## Crystals that contain selenium: density, volume per atom and band gap

The table below lists the density, volume per atom and band gap of 10 crystals that contain selenium, all calculated with r2SCAN in VASP. A calculation like this says nothing about whether all of these crystals can be made. Some exist only on paper.

```
crystal     structure  density (g/cm³)  volume per atom (Å³)  band gap (eV)
V2SeS            Imm2              6.2                 14.32          0.000
ZnCdTeSe         Pmm2              5.6                 28.65          1.012
Sn3TeSe2         P2/m              6.1                 28.96          0.000
Cs5NaSe3        P-62m              3.7                 46.09          1.581
Hg3TeSe2       P6_3mc              7.8                 31.67          0.000
LiSbSe2          P3m1              4.1                 29.32          0.657
AlInAg2Se4        I-4              5.3                 26.28          1.031
Sn4Te2SeS        P2/m              6.1                 28.73          0.000
MgZnCd2Se4         Pm              4.9                 26.62          1.505
Sb2TeSeS           Cc              4.8                 33.37          1.205
```

Broadly speaking, where the band gap is larger, the density is lower. Not every pair follows this. The density of AlInAg2Se4 (5.3 g/cm³) is higher than that of LiSbSe2 (4.1 g/cm³), even though AlInAg2Se4 has a larger band gap, 1.031 eV against 0.657 eV.